**Films with (001) faces compared by mean nearest-neighbour distance and work function**

This table brings together 17 films with (001) faces and their mean nearest-neighbour distance and work function. The numbers come from LDA calculations run in GPAW 26.7.0.

| crystal | crystal structure | film | mean nearest-neighbour distance (Å) | work function (eV) |
|---|---|---|---|---|
| YTa(001) | – | 10 Å, Ta at the surface | 3.0426 | 4.31 |
| AuSn2(001) | I4/mmm | 6.5 Å | 2.9395 | 4.67 |
| Al(001) | fcc | 22.1 Å | 2.8095 | 4.41 |
| Ti2Ag(001) | I4/mmm | 11.8 Å | 2.7885 | 4.27 |
| Au2W7(001) | – | 14 Å, Au at the surface | 2.7141 | 5.35 |
| NbReW(001) | – | 13 Å, Nb at the surface | 2.6680 | 4.87 |
| ReW2(001) | – | 13 Å, W at the surface | 2.6378 | 5.18 |
| SeS(001) | P4/mmm | 8.2 Å | 2.6244 | 5.40 |
| Zr2Hf3Ge10(001) | – | 9 Å, Zr at the surface | 2.6088 | 4.39 |
| HfGe2(001) | Cmcm | 7.4 Å | 2.6005 | 4.45 |
| Hf3Nb2Ge10(001) | – | 9 Å, Nb at the surface | 2.5979 | 4.58 |
| MnSe(001) | rock salt | 7.7 Å | 2.5219 | 4.36 |
| PtGe(001) | Pnma | 9.1 Å | 2.4663 | 4.94 |
| AlRu(001) | P2_13 | 9.5 Å | 2.4615 | 4.75 |
| TiSi2(001) | Cmcm | 5.3 Å | 2.4604 | 4.71 |
| La2Y3N5(001) | – | 12 Å, La at the surface | 2.3563 | 2.19 |
| Co2C(001) | Pnnm | 7.1 Å | 1.8318 | 5.52 |

We looked for a connection between the mean nearest-neighbour distance and the work function in these data, but there is no clear one. Looking down the work function column, the largest value belongs to Co2C(001) (5.52 eV) and the smallest to La2Y3N5(001) (2.19 eV).